## Point defects in crystals that contain bismuth compared by distance to the site's neighbours and change in volume per atom

This covers 9 point defects in crystals that contain bismuth. The distance to the site's neighbours and change in volume per atom in the table were all obtained from PBEsol calculations in VASP 6.6.1.

```json
[
  {"crystal": "In5BiSb4", "crystal structure": "Imm2", "defect": "12.5% Se", "mean distance to neighbours (Å)": 2.78, "change in volume (%)": -0.3},
  {"crystal": "YNiBi", "crystal structure": "I-4m2", "defect": "Pb-doped, +2% biaxial strain in the (001) plane, cell of 24 atoms", "mean distance to neighbours (Å)": 2.80, "change in volume (%)": 0.0},
  {"crystal": "Ba3BiN", "crystal structure": "P6_3/mmc", "defect": "16.7% Al", "mean distance to neighbours (Å)": 3.91, "change in volume (%)": 0.2},
  {"crystal": "Li2NbBiO6", "crystal structure": "R3", "defect": "Mo-doped, cell of 40 atoms", "mean distance to neighbours (Å)": 1.94, "change in volume (%)": -0.8},
  {"crystal": "NaBiSeS", "crystal structure": "R3m", "defect": "Zn-doped, cell of 28 atoms", "mean distance to neighbours (Å)": 2.85, "change in volume (%)": -1.1},
  {"crystal": "Ru2BiAsO6", "crystal structure": "R3", "defect": "Mg-doped, cell of 40 atoms", "mean distance to neighbours (Å)": 2.16, "change in volume (%)": -0.7},
  {"crystal": "Ca2Mg4Bi3As", "crystal structure": "P3m1", "defect": "25% In", "mean distance to neighbours (Å)": 3.23, "change in volume (%)": 2.8},
  {"crystal": "Ba2Ag2BiP", "crystal structure": "P-6m2", "defect": "25% Cs", "mean distance to neighbours (Å)": 3.93, "change in volume (%)": 5.5},
  {"crystal": "Al8BiAs7", "crystal structure": "Pmm2", "defect": "Si-doped, cell of 32 atoms", "mean distance to neighbours (Å)": 2.45, "change in volume (%)": -0.4}
]
```

The largest distance to the site's neighbours here belongs to Ba2Ag2BiP with 25% Cs, at 3.93 Å. The smallest distance to the site's neighbours belongs to Mo-doped Li2NbBiO6, at 1.94 Å. Going up in distance to the site's neighbours, the change in volume per atom mostly goes up as well: a larger distance to the site's neighbours tends to come with a larger change in volume per atom. Zn-doped NaBiSeS doesn't fit that tendency. Its distance to the site's neighbours is larger than that of Si-doped Al8BiAs7 (2.85 Å against 2.45 Å), yet its change in volume per atom is smaller (-1.1 % against -0.4 %).